The table below lists band gap, volume per atom and density for 18 crystals of 5 elements, all calculated with PBEsol in VASP 6.6.1. These calculations say nothing about whether every crystal here can actually be made. Some are known only on paper.

```
crystal,structure,band gap (eV),volume per atom (Å³),density (g/cm³)
NaLi3VInO6,P1,2.73,12.2,3.47
HfSiGeSnO8,I-4,2.72,10.0,7.26
Sc2AlGa4InO12,P1,2.64,11.5,5.09
Y3ScSi6N8O6,Cm,2.58,11.5,4.15
Mg2Zn2SiSnO8,C2/m,1.88,10.8,4.98
SrMgHfTiO6,F-43m,1.60,12.4,5.82
CrAs4H12ICl2,C2/m,1.34,19.1,2.44
Zn6AlGa2BN8,P1,0.84,13.3,4.74
Al2InBSbP3,Pmm2,0.60,20.9,3.91
KLiTaNbS6,R3,0.55,20.7,4.10
ZrCdAu6Se3S3,R3,0.26,23.0,8.85
Al2GaBP3N,Amm2,0.00,15.5,3.23
Al5In3Bi2Sb4P2,Cm,0.00,29.2,5.13
Ta2W2Te6SeS,Pm,0.00,24.2,9.19
BaSrZrVO6,F-43m,0.00,12.9,5.97
Ti2NbVPdSi3,Pmmm,0.00,14.1,6.33
AlGa3Bi2SbP,Cm,0.00,27.7,6.06
BaSrPt2AsP,P-3m1,0.00,23.5,8.50
```

The band gap and the volume per atom tend to move in opposite directions: where the band gap is larger, the volume per atom is mostly smaller. Look at Al2InBSbP3 and BaSrZrVO6 to see that the rule is not strict: Al2InBSbP3 has a larger band gap (0.60 eV against 0.00 eV), but a larger volume per atom (20.9 Å³ against 12.9 Å³).